For 9 films with (110) faces I calculated the minimum direct gap, ionisation energy and electron affinity with rSCAN, using VASP 6.6.1, and collected the results in the table below. Before these calculations, the structures had been relaxed with a different method, PBE.

```
crystal      crystal structure             film  minimum direct gap (eV)  ionisation energy (eV)  electron affinity (eV)
PbSe(110)            rock salt           17.6 Å                     1.05                   4.891                     3.8
AlSb(110)          zinc blende           19.8 Å                     1.54                   5.104                     4.2
Ba2Te3(110)             I4_1md            4.7 Å                     1.62                   4.503                     3.0
CdS(110)           zinc blende            8.4 Å                     2.02                   6.355                     4.3
C(110)                 diamond  5.1 Å, H-capped                     2.75                   3.624                     0.9
MgTe(110)          zinc blende           11.5 Å                     2.95                   6.140                     3.3
AgGaS2(110)              I-42d            4.1 Å                     2.96                   6.627                     3.9
BeSiN2(110)              I-42d            8.6 Å                     3.35                   6.510                     3.4
Na2BrF(110)             P4/mmm           11.2 Å                     5.19                   6.954                     1.8
```

The minimum direct gap ranges from 1.05 eV for PbSe(110) up to 5.19 eV for Na2BrF(110). There is a general tendency for the minimum direct gap to be larger when the ionisation energy is higher, but it is a tendency, not a strict rule. Compare AlSb(110) with C(110). Although AlSb(110) has the higher ionisation energy, 5.104 eV against 3.624 eV, its minimum direct gap of 1.54 eV is smaller than that of C(110), 2.75 eV.